Calculated values of mean nearest-neighbour distance, net spin moment per atom and work function for films with (101) faces that contain arsenic

Using PBEsol in Quantum ESPRESSO, we calculate the mean nearest-neighbour distance, net spin moment per atom and work function for each of 7 films with (101) faces that contain arsenic. The table shows the values.

| crystal | crystal structure | film | mean nearest-neighbour distance (Å) | net moment per atom (μB) | work function (eV) |
|---|---|---|---|---|---|
| BaCr2As2(101) | I4/mmm | 7.6 Å | 2.57 | 1.14 | 4.1 |
| RbFe2As2(101) | I4/mmm | 7.2 Å | 2.52 | 0.64 | 3.8 |
| BaCo2As2(101) | I4/mmm | 7.4 Å | 2.46 | 0.00 | 3.9 |
| BaMn2AsP(101) | – | 7 Å, As at the surface | 2.45 | 0.88 | 4.1 |
| Ca3Co6Sb2As4(101) | – | 11 Å, Sb at the surface | 2.42 | 0.01 | 4.5 |
| CaCo2As2(101) | – | 11 Å, As at the surface | 2.38 | 0.04 | 4.6 |
| Ca3Co6As4P2(101) | – | 11 Å, P at the surface | 2.35 | 0.05 | 4.7 |

- Ca3Co6As4P2(101) gives the smallest mean nearest-neighbour distance we find in this table, 2.35 Å, while BaCr2As2(101) gives the largest mean nearest-neighbour distance, 2.57 Å.
- We see work function and mean nearest-neighbour distance move in opposite directions in most rows: a crystal with a larger work function usually has a smaller mean nearest-neighbour distance.
- BaCr2As2(101) and BaCo2As2(101) go against this tendency: BaCr2As2(101) has the larger work function (4.1 eV against 3.9 eV), yet its mean nearest-neighbour distance is larger, 2.57 Å against 2.46 Å.